### Table of ionisation energy, minimum direct gap and electron affinity for single layers

This table holds the ionisation energy, minimum direct gap and electron affinity that I calculated for 8 single layers. The calculations were done with HSE06@PBE in GPAW. The geometries had been relaxed with rev-vdW-DF2 before I ran these calculations.

\begin{tabular}{lrrr}
\hline
crystal & ionisation energy (eV) & minimum direct gap (eV) & electron affinity (eV) \\
\hline
BaSn2PbF8 & 6.85 & 5.612 & 1.4 \\
TlGeF3 & 7.12 & 5.511 & 1.6 \\
TlF & 6.58 & 4.618 & 2.0 \\
TlI & 5.69 & 3.407 & 2.3 \\
InBr & 5.50 & 3.227 & 2.3 \\
InI & 5.26 & 2.876 & 2.4 \\
GeC & 5.25 & 2.842 & 2.4 \\
SnSb2Te4 & 4.91 & 0.941 & 4.1 \\
\hline
\end{tabular}

The largest value of minimum direct gap in this set, 5.612 eV, is that of BaSn2PbF8. The smallest, 0.941 eV, is that of SnSb2Te4. On the whole, a larger minimum direct gap goes with a smaller electron affinity in this table. Averaged over the 3 crystals that contain fluorine, the minimum direct gap is 5.247 eV, against 2.659 eV for the remaining ones.